The table lists the volume per atom and net spin moment per atom of 15 crystals that contain tin, calculated with PBEsol in VASP.

| crystal | structure | volume per atom (Å³) | net moment per atom (μB) |
|---|---|---|---|
| MnCu2Sn | Ama2 | 13.96 | 0.66 |
| CoAg2Sn | F-43m | 16.03 | 0.22 |
| FeMoSn | P6_3/mmc | 15.29 | 0.00 |
| CePtSn | Pnma | 22.07 | 0.08 |
| InNi3Au3Sn | Pmm2 | 16.64 | 0.06 |
| MoSnO4 | Pmn2_1 | 11.78 | 0.33 |
| NbFe6Sn6 | P6/mmm | 16.08 | 1.02 |
| Co7Au2Sn3 | P3m1 | 14.10 | 0.71 |
| Ti3Sn | Fm-3m | 17.27 | 0.38 |
| CoCu2SnS4 | Fmm2 | 18.62 | 0.00 |
| VSnPbC | P3m1 | 20.20 | 0.40 |
| RuSnPb2O6 | I4/m | 12.85 | 0.20 |
| Fe6AuSn4 | R-3m | 15.50 | 1.15 |
| VNi2Sn | Heusler | 13.26 | 0.15 |
| Ba2FeSnO6 | Pmmm | 13.16 | 0.37 |

The mean net spin moment per atom was 0.64 μB for the 4 crystals that contain iron, and 0.29 μB for the rest. The volume per atom showed no clear dependence on net spin moment per atom across the table.